Calculated formation energy, volume per atom and band gap of crystals that contain barium

This entry collects the formation energy, volume per atom and band gap of 11 crystals that contain barium. The values are results of rev-vdW-DF2 calculations performed with VASP 6.6.1. These calculations leave open whether every crystal listed can be synthesised. Several of them exist only on paper.

```
crystal             formation energy (eV/atom)  volume per atom (Å³)  band gap (eV)
BaFeCO2 (P4/mmm)                         -0.90                 12.74           0.00
Ba2NbSbO6 (Pmm2)                         -2.64                 15.18           0.00
BaSnF4 (P4/nmm)                          -3.23                 17.41           3.55
Ba2TaBiO6 (Pmm2)                         -2.65                 17.66           1.89
BaPb3O4 (Pm)                             -1.66                 19.51           1.86
BaSnO2 (Pma2)                            -2.13                 19.74           1.75
BaSnO2 (P4/nmm)                          -1.89                 19.75           1.69
BaPbO2 (Pma2)                            -2.05                 19.98           1.75
BaSnCO (P3m1)                            -0.72                 20.73           0.00
BaSnBr2O2 (P4mm)                         -1.75                 22.13           0.00
Ba2Ge2Se3S3 (C2/m)                       -0.95                 24.67           0.00
```

Crystals with a larger band gap tend, on the whole, to have a lower formation energy. The tendency does not hold for BaPb3O4 and Ba2NbSbO6. With a band gap of 1.86 eV, BaPb3O4 lies above Ba2NbSbO6 at 0.00 eV, yet the formation energy of BaPb3O4 is higher, with -1.66 eV/atom against -2.64 eV/atom. Of the crystals in the table, BaSnCO has the highest formation energy, at -0.72 eV/atom, and BaSnF4 the lowest, at -3.23 eV/atom.